**Maximum atomic spin moment and formation energy of crystals of space group R3m**

We calculated maximum atomic spin moment and formation energy for 9 crystals of space group R3m with PBEsol, using GPAW. The table gives the results. Mean atomic masses are taken from the formulas, not from the calculations.

| crystal | max. spin moment of an atom (μB) | mean atomic mass (u) | formation energy (eV/atom) |
|---|---|---|---|
| MnHgTe2 | 4.113 | 127.7 | -0.0069 |
| CdCoTe2 | 1.371 | 106.6 | 0.0330 |
| CoAgBr2 | 1.800 | 81.7 | -0.0032 |
| InFeO3 | 2.456 | 43.7 | -1.0664 |
| FeBiS3 | 2.228 | 72.2 | -0.1926 |
| CsMnCl3 | 4.257 | 58.8 | -1.5179 |
| Co2Cu3AgSb2 | 0.239 | 82.5 | 0.2082 |
| V2Ni9W | 0.542 | 67.8 | -0.1636 |
| Co3Sn2SeO | 0.353 | 72.7 | -0.4048 |

Of the crystals listed, Co2Cu3AgSb2 has the highest formation energy (0.2082 eV/atom) and CsMnCl3 the lowest formation energy (-1.5179 eV/atom). A higher formation energy generally goes with a higher mean atomic mass in this set. Co2Cu3AgSb2 departs from this. Its formation energy is higher than that of MnHgTe2 (0.2082 eV/atom against -0.0069 eV/atom), yet its mean atomic mass is lower (82.5 u against 127.7 u). The formation energy is higher for V2Ni9W (-0.1636 eV/atom) than for Co3Sn2SeO (-0.4048 eV/atom), but the mean atomic mass is lower for V2Ni9W (67.8 u) than for Co3Sn2SeO (72.7 u), so this pair is another exception. The mean formation energy is -0.0417 eV/atom for the 4 crystals that contain cobalt and -0.5895 eV/atom for the remainder.